# Results for point defects in crystals that contain selenium: defect formation energy and gap between filled and empty levels

The table lists defect formation energy and gap between filled and empty levels for 10 point defects in crystals that contain selenium. All values were calculated with r2SCAN+D3(BJ) in GPAW 26.7.0.

\begin{tabular}{lrrrr}
\hline
crystal & crystal structure & defect & defect formation energy (eV) & gap between filled and empty levels (eV) \\
\hline
SbSeI & Pnma & F interstitial, cell of 25 atoms & -1.6 & 0.000 \\
WMoSe2S2 & Pm & S-on-Se antisite (site 4 of 4), cell of 24 atoms & -0.5 & 0.870 \\
ZrSe2 & CdI2 type & Cu interstitial, cell of 28 atoms & 0.4 & 0.000 \\
W2SeS3 & P3m1 & H interstitial, cell of 25 atoms & 1.5 & 0.000 \\
NbGaSe2S2 & Pm & Ga vacancy, cell of 23 atoms & 2.7 & 0.285 \\
HfPtSe2S2 & Pm & Pt-on-Hf antisite, cell of 24 atoms & 3.6 & 0.822 \\
WMoTeSe3 & P3m1 & Se vacancy (site 1 of 3), cell of 23 atoms & 3.6 & 0.420 \\
Ga8Se5S3 & P3m1 & Ga vacancy (site 1 of 8), cell of 47 atoms & 3.8 & 0.000 \\
W2Mo2Se7S & P3m1 & Se-on-W antisite (next to 6 Se), cell of 36 atoms & 5.2 & 0.000 \\
ZrTiSeS3 & P3m1 & Zr vacancy, cell of 23 atoms & 7.4 & 0.462 \\
\hline
\end{tabular}

The gap between filled and empty levels does not follow the defect formation energy in any clear way in these data.

The defects are neutral. Their energies are for atoms exchanged with the pure elements.